Table of maximum atomic spin moment and maximum gap near the Fermi level for phosphorus-doped crystals that contain oxygen

For 9 phosphorus-doped crystals that contain oxygen I computed the maximum atomic spin moment and maximum gap near the Fermi level using LDA as implemented in CP2K. The values are collected below. I used structures relaxed with r2SCAN as input for these calculations.

| crystal | crystal structure | defect | max. spin moment of an atom (μB) | max. gap near the Fermi level (eV) |
|---|---|---|---|---|
| InCuO2 | R-3m | P-doped, cell of 28 atoms | 0.185 | 0.4 |
| AlAgO2 | R-3m | P-doped, cell of 52 atoms | 0.671 | 0.6 |
| MgZnO2 | P3m1 | P-doped, cell of 36 atoms | 0.777 | 0.6 |
| MgV2O6 | Amm2 | P-doped, cell of 36 atoms | 0.797 | 0.6 |
| NaNO2 | Imm2 | P-doped, cell of 32 atoms | 0.395 | 1.2 |
| Mg2GeO4 | spinel | P-doped, cell of 56 atoms | 0.805 | 1.5 |
| ZrO2 | P4_2/nmc | P-doped, cell of 24 atoms | 0.528 | 1.5 |
| LaGaS2O | Pbcm | P-doped, cell of 40 atoms | 0.478 | 1.7 |
| YCuO2 | R-3m | P-doped, cell of 52 atoms | 0.579 | 1.8 |

There is no clear tendency linking the maximum atomic spin moment to the maximum gap near the Fermi level among these crystals. In this set the maximum atomic spin moment is smallest for P-doped InCuO2 (0.185 μB) and largest for P-doped Mg2GeO4 (0.805 μB).